Bulk modulus, Poisson's ratio and longitudinal speed of sound of crystals that contain gallium

The 18 crystals that contain gallium in this table are compared by bulk modulus, Poisson's ratio and longitudinal speed of sound. The calculations used PET-OMAD-S and were run in UPET.

| crystal | bulk modulus (GPa) | Poisson's ratio | longitudinal speed of sound (km/s) |
|---|---|---|---|
| Sc3GaSi (Pm-3m) | 60 | 0.2317 | 5.9 |
| GaBSbP (R3m) | 87 | 0.2429 | 5.6 |
| Ga4AsPN2 (P-42m) | 110 | 0.2483 | 6.1 |
| AlGa3Sb2As2 (Cmm2) | 55 | 0.2529 | 4.4 |
| GaP (R-3m) | 73 | 0.2550 | 5.6 |
| MgGa2P2 (P6_3/mmc) | 70 | 0.2556 | 5.6 |
| Ga3InN4 (I4/mmm) | 208 | 0.2563 | 6.9 |
| Ga2In3P5 (I-4m2) | 70 | 0.2876 | 5.0 |
| GaIn3Sb2As2 (P-4m2) | 48 | 0.2939 | 3.8 |
| Ga13Ge2 (R-3m) | 43 | 0.3127 | 3.7 |
| GaIn5N6 (P31m) | 137 | 0.3157 | 5.6 |
| GaInBiAs (Pmm2) | 45 | 0.3222 | 3.3 |
| Al5GaAs2N4 (P3m1) | 122 | 0.3232 | 6.8 |
| Y2Sc3GaN6 (R3) | 147 | 0.3235 | 7.0 |
| GaIn2Te3 (P-3m1) | 47 | 0.3237 | 3.2 |
| GaInAsP3 (P3m1) | 62 | 0.3412 | 4.6 |
| Ga3Pt2 (P-3m1) | 139 | 0.3554 | 4.0 |
| Ga3In2AsN6 (P3m1) | 142 | 0.3561 | 5.7 |

With some exceptions, the crystals with higher longitudinal speeds of sound are also those with higher bulk moduli. Compare Sc3GaSi (longitudinal speed of sound 5.9 km/s, bulk modulus 60 GPa) with Ga3Pt2 (longitudinal speed of sound 4.0 km/s, bulk modulus 139 GPa). The longitudinal speed of sound is higher for Sc3GaSi, but the bulk modulus is lower, contrary to the tendency.